Calculations with PET-MAD-S 1.6 in UPET 0.3.1 gave the maximum zone-centre phonon frequency without LO shift, density and mean nearest-neighbour distance of 11 crystals of space group P2_1/m. The table shows the results.

| crystal | max. phonon at Γ, no LO shift (cm⁻¹) | density (g/cm³) | mean nearest-neighbour distance (Å) |
|---|---|---|---|
| Hf2SiSn | 371 | 10.6 | 2.682 |
| CuPd2Sn | 207 | 10.6 | 2.641 |
| TiIrSi2 | 446 | 8.7 | 2.427 |
| HfVSi2 | 456 | 7.9 | 2.478 |
| VMoGe4 | 342 | 7.9 | 2.562 |
| Hf2GeN4 | 903 | 7.9 | 1.938 |
| ZrHfSi2 | 403 | 7.8 | 2.571 |
| TiNi | 256 | 6.5 | 2.512 |
| LaAsSe3 | 260 | 5.8 | 2.525 |
| ZrVSi2 | 449 | 5.4 | 2.498 |
| Ti2AlCu | 338 | 5.1 | 2.624 |

Crystals with a higher maximum zone-centre phonon frequency without LO shift mostly have a smaller mean nearest-neighbour distance. An exception is Hf2SiSn. Its maximum zone-centre phonon frequency without LO shift of 371 cm⁻¹ is higher than the 256 cm⁻¹ of TiNi. Its mean nearest-neighbour distance of 2.682 Å is larger than the 2.512 Å of TiNi.

ZrHfSi2 likewise goes against the tendency when set beside LaAsSe3. Its maximum zone-centre phonon frequency without LO shift of 403 cm⁻¹ exceeds the 260 cm⁻¹ of LaAsSe3. However, the mean nearest-neighbour distance of ZrHfSi2 is larger: 2.571 Å, against 2.525 Å for LaAsSe3. Among these crystals, 4 contain hafnium. Their mean maximum zone-centre phonon frequency without LO shift is 533 cm⁻¹. For the rest it is 328 cm⁻¹.